Computed density of states near the Fermi level and net spin moment per atom for crystals that contain nickel

Here I report calculated density of states near the Fermi level and net spin moment per atom for 18 crystals that contain nickel. All values come from PBEsol calculations carried out in SIESTA. Before these calculations, I relaxed the crystal structures with a different method, PBE.

| crystal | DOS within 0.2 eV of the Fermi level (states/eV per atom) | net moment per atom (μB) |
|---|---|---|
| ZnCd2NiSe4 (Pm) | 0.44 | 0.229 |
| Ni2CuO3 (I4/mmm) | 0.62 | 0.529 |
| Ba2FeNiO6 (P4/mmm) | 0.72 | 0.531 |
| AlFeNiRu (F-43m) | 0.79 | 1.021 |
| Fe7Ni (Im-3m) | 0.84 | 2.341 |
| Fe2Co2NiPt (P4/mmm) | 0.91 | 1.709 |
| Ni2Cu3 (Immm) | 0.93 | 0.099 |
| Fe2CoNi (P2/m) | 0.96 | 1.939 |
| Fe4Ni (Fmmm) | 0.99 | 2.112 |
| FeNiPt2 (Pmmm) | 1.06 | 1.087 |
| Fe3Co2Ni (P-3m1) | 1.23 | 2.111 |
| CoNi2Pt (R3m) | 1.31 | 0.834 |
| FeNi6Pt (Pmm2) | 1.32 | 0.890 |
| FeNi4Ru3 (R-3m) | 1.45 | 0.568 |
| Mn2CoNi (P2/m) | 1.53 | 1.605 |
| Ni3Pt (C2/m) | 1.63 | 0.598 |
| NiPdPt2 (Pmmm) | 1.64 | 0.409 |
| Ni5Au2 (C2/m) | 1.77 | 0.398 |

At the upper end of the net spin moment per atom values lies Fe7Ni with 2.341 μB. At the lower end lies Ni2Cu3 with 0.099 μB. I find no clear relation between the net spin moment per atom and the density of states near the Fermi level in this set.